Calculated ionisation energy and minimum direct gap for films that contain zinc

The table below lists 8 films that contain zinc. For each crystal it gives the ionisation energy and minimum direct gap. All values were calculated with HSE06 in the unnamed code.

```
crystal            crystal structure    film  ionisation energy (eV)  minimum direct gap (eV)
ZnHgSe2(100)                  Pna2_1  14.3 Å                   6.026                    1.517
Mg2Zn2HgSe5(100)               I-4m2   6.2 Å                   5.924                    2.266
Zn4CdTeSe4(11-20)                R3m   4.1 Å                   6.332                    3.233
ZnMoO4(110)                     P2/c   3.6 Å                   8.708                    4.908
ZnAlPS(11-20)                    R3m  17.2 Å                   6.333                    2.963
ZnAlNO(100)                   Pca2_1  11.0 Å                   6.186                    3.086
Zn2Cd2SeS3(11-20)                R3m  10.0 Å                   6.465                    2.679
TiZnO3(10-11)                    R-3   8.4 Å                   7.727                    4.595
```

The minimum direct gap is largest for ZnMoO4(110). Its value is 4.908 eV. The minimum direct gap is smallest for ZnHgSe2(100). Its value is 1.517 eV. A pattern appears when we sort by minimum direct gap. As the minimum direct gap becomes larger, the ionisation energy mostly becomes higher. Some crystals may break the pattern. Not every crystal follows this trend. Compare Zn4CdTeSe4(11-20) with Zn2Cd2SeS3(11-20). Zn4CdTeSe4(11-20) has the larger minimum direct gap of the two, 3.233 eV against 2.679 eV. Yet its ionisation energy is lower, 6.332 eV against 6.465 eV.